Crystals of space group R-3m: net spin moments per atom

This table collects 10 crystals of space group R-3m together with their net spin moments per atom. The values come from calculations with PBEsol, run in FLEUR. The mean atomic mass in the table is not a result of the calculations. It follows directly from the chemical formula.

| crystal | mean atomic mass (u) | net moment per atom (μB) |
|---|---|---|
| MnTe | 91.27 | 0.00 |
| MnGa2Pt4Re | 145.11 | 0.66 |
| NaCrSe2 | 58.23 | 0.75 |
| CaMn4O8 | 29.83 | 0.77 |
| CoAg | 83.40 | 0.85 |
| FeNi3 | 57.98 | 1.06 |
| ZnFe2Co4Si | 55.11 | 1.24 |
| MnFe3 | 55.62 | 1.76 |
| MnFe6Co | 56.12 | 2.01 |
| Dy | 162.50 | 4.70 |

In this table, the net spin moment per atom and the mean atomic mass are not related in any clear way. The largest net spin moment per atom belongs to Dy (4.70 μB), and the smallest to MnTe (0.00 μB).